**Calculated minimum direct gap, density and volume per atom of crystals that contain selenium**

For 14 crystals that contain selenium, the minimum direct gap, density and volume per atom were calculated with PBE+D3 using CP2K 2026.2, and the results are given below. It is not shown by calculations of this type that all of these crystals can be made. Some have so far only been described on paper.

```
crystal     structure  minimum direct gap (eV)  density (g/cm³)  volume per atom (Å³)
BiSbSe3            Cm                      0.2              6.6                 28.44
Cd2SeS            R3m                      0.7              5.1                 27.23
LiIn2AgSe4        I-4                      0.8              5.1                 26.87
ZnCdSe2         P-4m2                      0.8              5.4                 25.77
Zn4Te2SeS        Amm2                      0.9              5.2                 24.85
MgCd2Se3        I-4m2                      1.1              4.8                 28.15
K5NaSe3         P-62m                      1.1              2.3                 35.79
MgZn3Se4           Cm                      1.4              4.7                 23.76
MgZnSe2            Cm                      1.7              4.2                 24.68
NaLuSeS        I4_1md                      2.0              5.8                 22.30
Mg4Te3Se        P-4m2                      2.1              3.6                 31.97
Al2SeS            R3m                      2.3              2.9                 23.40
CaLi4Se2I2     P4/mmm                      2.5              3.4                 26.04
CaSe        rock salt                      3.2              3.8                 26.09
```

- Crystals with a larger minimum direct gap tend to have a lower density.
- One deviation is found for CaSe and K5NaSe3. The minimum direct gap is 3.2 eV for CaSe and 1.1 eV for K5NaSe3, while the density is 3.8 g/cm³ and 2.3 g/cm³, so the density of CaSe is higher despite its larger minimum direct gap.
- A mean minimum direct gap of 0.9 eV is obtained for the 3 crystals that contain cadmium, compared with 1.7 eV for the others.
- Among the listed crystals, the minimum direct gap of CaSe is largest and that of BiSbSe3 is smallest, with 3.2 eV and 0.2 eV respectively.